**Table of band gap and net spin moment per atom for crystals of space group R3m**

The table below lists the band gap and net spin moment per atom of 6 crystals of space group R3m. All values were calculated with LAK in VASP. All structures used here were first relaxed with r2SCAN.

```
crystal,band gap (eV),net moment per atom (μB)
MgFe4NiO8,0.896,1.571
ZnFe4NiO8,0.868,1.571
TiSbO3,0.439,0.200
VSi4C5,0.000,0.100
CrCuS2,0.607,0.750
MnInAsSe,0.925,1.250
```

Crystals with a larger net spin moment per atom mostly have a larger band gap as well, though this is a tendency and not a strict rule. The trend does not hold for ZnFe4NiO8 and MnInAsSe. The net spin moment per atom is 1.571 μB for ZnFe4NiO8 and 1.250 μB for MnInAsSe, while the band gap is 0.868 eV and 0.925 eV respectively, so the band gap of ZnFe4NiO8 is smaller.

These results do not establish that every crystal listed can be made. Some exist only as computed structures.